### Volume per atom, density and minimum optical phonon frequency for a set of crystals of space group I4/mmm

LDA calculations in Quantum ESPRESSO 7.5 give the volume per atom, density and minimum optical phonon frequency of the 19 crystals of space group I4/mmm listed here.

| crystal | volume per atom (Å³) | density (g/cm³) | min. optical phonon at Γ (cm⁻¹) |
|---|---|---|---|
| NaBrF | 17.85 | 3.779 | 54.05 |
| BaRh2P2 | 18.83 | 7.143 | 85.29 |
| KLi2BN2 | 10.92 | 2.327 | 99.32 |
| Fe2Ni | 10.44 | 9.031 | 173.04 |
| BaO2 | 15.71 | 5.966 | 183.40 |
| SrRh2P2 | 17.40 | 6.784 | 100.90 |
| Ca4P2O | 20.35 | 2.778 | 107.49 |
| CaRh2P2 | 14.95 | 6.836 | 103.97 |
| HfTi2C3 | 10.54 | 8.145 | 182.98 |
| TiH2 | 6.81 | 4.052 | 1175.20 |
| LiBrF | 16.07 | 3.647 | -233.34 |
| Cs2HgF4 | 20.65 | 6.231 | 41.05 |
| Li2SiN2 | 12.95 | 1.794 | 213.26 |
| TiGe3 | 16.05 | 6.875 | 44.13 |
| Zr2N2O | 17.22 | 4.369 | 160.90 |
| Li2GeN2 | 13.62 | 2.792 | 165.71 |
| Ti2VC3 | 9.28 | 5.450 | 264.87 |
| CsBrF | 27.58 | 4.653 | 33.28 |
| SrPd2As2 | 18.94 | 7.894 | 26.65 |

At 1175.20 cm⁻¹, the minimum optical phonon frequency of TiH2 is the highest in the table. At -233.34 cm⁻¹, that of LiBrF is the lowest. In most cases, the crystals with the higher minimum optical phonon frequency have the smaller volume per atom. One exception is Ca4P2O. Its minimum optical phonon frequency is higher than that of LiBrF, 107.49 cm⁻¹ against -233.34 cm⁻¹, but its volume per atom is larger, 20.35 Å³ against 16.07 Å³.

Densities from LDA are usually slightly too high, because its volumes are slightly too small. Negative entries in the table denote imaginary frequencies. Where one appears, the structure is not stable in this form.